We calculated the maximum atomic spin moment, lattice parameter a and effective electron mass of 6 crystals with the cubic perovskite structure with r2SCAN, using VASP, and the results are listed below.

| crystal | max. spin moment of an atom (μB) | a (Å) | electron mass (mₑ) |
|---|---|---|---|
| NaMnH3 | 4.07 | 3.74 | 1.191 |
| NaNiF3 | 1.69 | 3.92 | 2.271 |
| KMnH3 | 4.25 | 3.94 | 1.393 |
| RbNiF3 | 1.71 | 4.06 | 2.402 |
| CsNiF3 | 1.73 | 4.18 | 2.492 |
| MnTlF3 | 4.62 | 4.23 | 0.476 |

Crystals with a larger maximum atomic spin moment tend to have a smaller effective electron mass, though not in every case. The tendency does not hold for CsNiF3 and NaNiF3. The maximum atomic spin moment of CsNiF3 is 1.73 μB and that of NaNiF3 is 1.69 μB, but the effective electron mass of CsNiF3 (2.492 mₑ) is larger than that of NaNiF3 (2.271 mₑ). Crystals that contain nickel (3 of them) have a mean effective electron mass of 2.388 mₑ, whereas the other crystals average 1.020 mₑ. CsNiF3 comes out on top in effective electron mass, at 2.492 mₑ, while MnTlF3 sits at the bottom with 0.476 mₑ.